Table of shear modulus and elastic constant C12 for crystals of space group I-4 that contain lead

Calculated with PET-OMat-S in UPET, the shear modulus and elastic constant C12 of 9 crystals of space group I-4 that contain lead are collected in the table below.

```
crystal,shear modulus (GPa),C12 (GPa)
HfGe5Pb4,11,33.3
Cd2GePbAs4,19,36.5
ZrGe5Pb4,5,38.3
Si9Pb,51,42.6
LiPbBO4,34,45.3
WMoPb2O8,23,60.8
Si4PbC5,144,85.0
Si4GePbN8,110,136.9
Si5PbN8,112,153.7
```

Shear modulus and elastic constant C12 tend to rise together here: a higher elastic constant C12 mostly comes with a higher shear modulus. WMoPb2O8 and Si9Pb go against this tendency. The elastic constant C12 of WMoPb2O8 is higher (60.8 GPa against 42.6 GPa), but its shear modulus is lower (23 GPa against 51 GPa). Of the crystals in the table, 4 contain silicon. Their mean elastic constant C12 is 104.5 GPa, while the remaining ones average 42.8 GPa.

These results do not establish that all of the crystals can be made, and some exist only on paper.